## Maximum zone-centre phonon frequency without LO shift, Debye temperature and estimated Vickers hardness of crystals that contain nitrogen

Calculations with MACE-MPA-0 in MACE give the maximum zone-centre phonon frequency without LO shift, Debye temperature and estimated Vickers hardness of the 7 crystals that contain nitrogen listed in the table below. One column stands apart: the mean atomic mass is fixed by the formula and is not a result of the calculations.

| crystal | structure | max. phonon at Γ, no LO shift (cm⁻¹) | elastic Debye temperature (K) | estimated Vickers hardness (GPa) | mean atomic mass (u) |
|---|---|---|---|---|---|
| In5P4N | R3m | 510 | 278.7 | 4.30 | 71 |
| Al2In4PN5 | P3m1 | 684 | 390.7 | 7.04 | 51 |
| Ga6PN5 | Cm | 553 | 491.7 | 10.21 | 43 |
| AlGaInN3 | P3m1 | 719 | 543.1 | 12.18 | 42 |
| Ga3AlN4 | P3m1 | 744 | 643.7 | 15.46 | 37 |
| Al3P2N | C222 | 532 | 531.5 | 6.53 | 26 |
| BN | zinc blende | 966 | 1703.6 | 46.36 | 12 |

The highest Debye temperature in the table belongs to BN (1703.6 K), the lowest to In5P4N (278.7 K). As a broad tendency, the crystals with the higher mean atomic mass are those with the lower Debye temperature, but the tendency admits exceptions. The tendency does not hold for AlGaInN3 and Al3P2N. Here the crystal with the higher mean atomic mass, AlGaInN3 (42 u against 26 u), has the higher Debye temperature: 543.1 K against 531.5 K.